Calculated band gaps of crystals of space group P4/mbm

The table lists the band gaps of 12 crystals of space group P4/mbm, calculated with HSE06 in VASP. Before these calculations, we relax all crystal structures with PBEsol. Unlike the other columns, the mean atomic mass requires no calculation beyond the formula.

```
crystal	mean atomic mass (u)	band gap (eV)
RbAlF4	31.41	9.48
SrTiO3	36.70	3.33
NaTaO3	50.39	3.71
Sr2RuSnO6	49.10	0.00
Sr2TaGaO6	52.19	3.08
LiTaO3	47.18	3.84
Sr2ZrHfO6	54.09	5.45
Sr2NbRuO6	46.52	0.00
WTeO6	50.93	1.87
AgNbO3	49.75	2.02
WSe3	105.19	0.78
Sr2HfTiO6	49.76	3.44
```

For LiTaO3 and Sr2NbRuO6, the band gap differs clearly (3.84 eV and 0.00 eV), although the mean atomic mass is nearly the same (47.18 u and 46.52 u). Sorting by mean atomic mass leaves the band gap without a recognizable pattern.